# Calculated values: lattice parameter b, formation energy, density and lattice parameter a of crystals of space group F222 that contain nickel

For 8 crystals of space group F222 that contain nickel, the lattice parameter b, formation energy, density and lattice parameter a given below were calculated with PET-OMat-S using UPET.

| crystal | b (Å) | formation energy (eV/atom) | density (g/cm³) | a (Å) |
|---|---|---|---|---|
| ZrNiSi2Ge2 | 8.39 | −0.139 | 6.14 | 5.008 |
| Hf3Co4Ni2Si6 | 9.76 | −0.741 | 8.73 | 5.245 |
| HfNiSi2Ge2 | 8.32 | −0.084 | 7.78 | 4.929 |
| TiNiSi4 | 7.99 | −0.214 | 4.55 | 4.666 |
| NiWSi4 | 8.26 | 0.007 | 7.34 | 4.444 |
| HfCoNiSi2 | 9.78 | −0.739 | 8.71 | 5.232 |
| VNiSi2Ge2 | 8.14 | −0.007 | 6.25 | 4.609 |
| Mg2ZnCd2Ni | 8.83 | −0.119 | 5.99 | 5.391 |

Among the crystals listed, HfCoNiSi2 has the largest lattice parameter b, at 9.78 Å, and TiNiSi4 the smallest lattice parameter b, at 7.99 Å. A larger lattice parameter b tends to go with a larger lattice parameter a, although not in every case. Take NiWSi4 and TiNiSi4. The lattice parameter b of NiWSi4 is larger, 8.26 Å against 7.99 Å, but its lattice parameter a, 4.444 Å, is smaller than that of TiNiSi4, 4.666 Å. The mean lattice parameter b is 9.29 Å for the 3 crystals that contain hafnium and 8.32 Å for all other crystals in the table.